### Distance to the site's neighbours, maximum gap near the Fermi level and change in volume per atom of point defects in crystals that contain tellurium

The following table holds calculated values. It gives the distance to the site's neighbours, maximum gap near the Fermi level and change in volume per atom for 9 point defects in crystals that contain tellurium. The calculations used rVV10 in the unnamed code.

| crystal | crystal structure | defect | mean distance to neighbours (Å) | max. gap near the Fermi level (eV) | change in volume (%) |
|---|---|---|---|---|---|
| GeBi2Te4 | R3m | I-doped, cell of 28 atoms | 3.25 | 0.24 | 1.373 |
| WMo3Te7Se | P3m1 | Cr-doped, cell of 48 atoms | 2.69 | 0.48 | -0.303 |
| ScGe2SbTe5 | P3m1 | Se-doped, cell of 36 atoms | 2.83 | 0.33 | -0.757 |
| Sb2Te3 | R-3m | 12.5% Cu | 3.16 | 0.32 | -3.329 |
| As2Te3 | P-1 | Bi-doped, cell of 50 atoms | 3.05 | 0.37 | 1.019 |
| WTe2 | P6_3/mmc | Cr-doped, cell of 24 atoms | 2.70 | 0.57 | -0.572 |
| MoTeS | R3m | 14.3% As | 2.58 | 0.30 | 0.049 |
| WMo3Te6Se2 | Imm2 | P-doped, cell of 24 atoms | 2.43 | 0.22 | -0.705 |
| WMo3Te8 | P-6m2 | 4.17% Sb | 2.78 | 0.33 | -0.487 |

Sorting these crystals by change in volume per atom gives no clear pattern in the distance to the site's neighbours. The 4 crystals that contain molybdenum have a mean distance to the site's neighbours of 2.62 Å. The remaining crystals have a mean of 3.00 Å.